### Calculated maximum instantaneous d-shell moment and maximum lasting d-shell moment for crystals that contain cobalt

Take 11 crystals that contain cobalt. Their maximum instantaneous d-shell moment and maximum lasting d-shell moment were worked out with PBEsol+DMFT in w2dynamics 1.1.5 on the bands of Quantum ESPRESSO 7.5, and that is what the table shows. Before any of this, the structures had been relaxed with a different method, r2SCAN. The DMFT results are for the paramagnetic state at 600 K. The mean atomic mass column is different from the others, since it comes straight from the formula rather than from any calculation.

| crystal | mean atomic mass (u) | max. instantaneous moment of a d shell (μB) | max. lasting moment of a d shell (μB) |
|---|---|---|---|
| GaFeCo2 (Heusler) | 60.9 | 2.802 | 2.602 |
| AlCoGe (Imma) | 52.8 | 1.329 | 0.125 |
| Co2B (Fddd) | 42.9 | 1.498 | 0.464 |
| Fe2CoGe (F-43m) | 60.8 | 2.708 | 2.491 |
| Fe2Co3Ge (P-3m1) | 60.2 | 2.765 | 2.556 |
| CoIr2Sn3 (Cmmm) | 133.3 | 1.403 | 0.315 |
| FeCoRuGe (P3m1) | 72.1 | 2.902 | 2.723 |
| AlCo (P2_13) | 43.0 | 1.351 | 0.225 |
| Co3Si (P6_3/mmc) | 51.2 | 1.434 | 0.270 |
| FeCoRuGe (F-43m) | 72.1 | 2.834 | 2.652 |
| Al2Co (antifluorite) | 37.6 | 1.305 | 0.116 |

There is a tendency here: where the maximum instantaneous d-shell moment is larger, the maximum lasting d-shell moment is usually larger too. The tendency does not hold for every pair. Co3Si has the larger maximum instantaneous d-shell moment (1.434 μB against 1.403 μB for CoIr2Sn3), yet its maximum lasting d-shell moment of 0.270 μB is smaller than that of CoIr2Sn3, at 0.315 μB. The mean maximum lasting d-shell moment is 2.605 μB for the 5 crystals that contain iron and 0.253 μB for all the rest.